We consider 17 films that contain antimony. Their ionisation energy and electron affinity were calculated at the LDA level with SIESTA and are listed in the table. Relaxation of the crystal structures had been carried out earlier, with PBE.

| crystal | crystal structure | film | ionisation energy (eV) | electron affinity (eV) |
|---|---|---|---|---|
| Al6SbAs4P(010) | Cm | 6.1 Å | 5.215 | 5.2 |
| Al2SbP(010) | Cm | 6.2 Å | 5.252 | 5.1 |
| Ga5SbAs2P2(11-20) | R3m | 6.1 Å | 5.218 | 4.9 |
| Al3Ga2Sb4As(100) | Imm2 | 6.5 Å | 4.848 | 4.8 |
| Al3GaSb4(11-20) | R3m | 6.6 Å | 4.907 | 4.8 |
| GaAlSb2(010) | Cm | 6.6 Å | 4.849 | 4.7 |
| PtSb2(001) | Pa-3 | 6.5 Å | 4.823 | 4.7 |
| Ga3SbAs2(010) | Imm2 | 6.3 Å | 4.779 | 4.7 |
| AlIn2Sb3(100) | I-4m2 | 6.9 Å | 4.763 | 4.6 |
| ZnCdSb4(110) | F222 | 6.9 Å | 4.568 | 4.5 |
| Ga2SbAs(11-20) | R3m | 8.5 Å | 4.861 | 4.1 |
| AlGa2SbAs2(010) | Cm | 8.4 Å | 5.050 | 4.1 |
| Ga3SbAsP(11-20) | P3m1 | 8.2 Å | 4.967 | 4.0 |
| Ga3InSb4(11-20) | R3m | 4.5 Å | 4.950 | 3.9 |
| In5Sb2As3(100) | Imm2 | 4.5 Å | 5.148 | 3.8 |
| InAlSb2(11-20) | R3m | 4.5 Å | 5.065 | 3.8 |
| InSb(11-20) | wurtzite | 4.7 Å | 5.119 | 3.7 |

The ionisation energy ranges from 4.568 eV for ZnCdSb4(110) to 5.252 eV for Al2SbP(010). Sorting the crystals by electron affinity does not bring any clear order into their ionisation energies. Averaged over the 4 crystals that contain phosphorus, the ionisation energy is 5.163 eV. For the remaining crystals, the average is 4.902 eV.